We calculated the density, band gap and mean nearest-neighbour distance of 8 crystals that contain scandium. The method was PBE, and the runs were done in the unnamed plane-wave code.

```
crystal       structure  density (g/cm³)  band gap (eV)  mean nearest-neighbour distance (Å)
YSc2AlSi4O14         C2             3.51          4.181                                 1.72
ScAlN2           Pmn2_1             3.40          2.450                                 1.95
Ca4Sc2Mn2O11     P4/mmm             3.84          0.478                                 2.05
Sc3AlGaN5          Cmcm             4.69          0.414                                 2.14
ScGaN2               C2             5.54          1.511                                 2.14
ScNbB2           Pmn2_1             5.41          0.000                                 2.15
Sc3PbB            Pm-3m             5.70          0.000                                 2.54
ScZr2V             Pmm2             5.46          0.000                                 3.01
```

ScZr2V has the largest mean nearest-neighbour distance here, 3.01 Å. YSc2AlSi4O14 has the smallest, 1.72 Å. The band gap and the mean nearest-neighbour distance tend to go opposite ways. A larger band gap usually comes with a smaller mean nearest-neighbour distance. There can be exceptions. Compare ScGaN2 with Ca4Sc2Mn2O11. The band gap is 1.511 eV for ScGaN2 and 0.478 eV for Ca4Sc2Mn2O11. The mean nearest-neighbour distance is 2.14 Å for ScGaN2 and 2.05 Å for Ca4Sc2Mn2O11. So here the trend breaks, since the mean nearest-neighbour distance of ScGaN2 is larger.

Measured band gaps are usually larger than those calculated with PBE. With PBE, volumes are usually a bit larger than measured. The densities are therefore slightly low.